# Calculated net spin moment per atom and degree of spin polarisation near the Fermi level across crystals of space group C2/m

Calculations with PBE in VASP supplied the net spin moment per atom and degree of spin polarisation near the Fermi level shown here for 13 crystals of space group C2/m.

| crystal | net moment per atom (μB) | degree of spin polarisation (%) |
|---|---|---|
| Hf4CoCu | 0.119 | 7 |
| Cd3CuO4 | 0.127 | 87 |
| FeCuPt2O4 | 0.143 | 18 |
| FeNiPd2O4 | 0.228 | 24 |
| NiPd | 0.523 | 78 |
| FeNi6Os | 0.570 | 18 |
| CoNi2Pd | 0.858 | 76 |
| FePt3 | 0.968 | 29 |
| Cr2CoAuO4 | 1.000 | 99 |
| FeNi4 | 1.018 | 74 |
| MnO | 1.802 | 9 |
| MnCo | 1.856 | 20 |
| Fe2Pt | 1.951 | 58 |

At 1.951 μB, the net spin moment per atom of Fe2Pt is the largest listed. Hf4CoCu sits at the other end with 0.119 μB. Sorted by net spin moment per atom, the crystals fall in no recognizable order of degree of spin polarisation near the Fermi level. Averaged over the 3 crystals that contain copper, the net spin moment per atom is 0.130 μB. For the rest, it is 1.077 μB.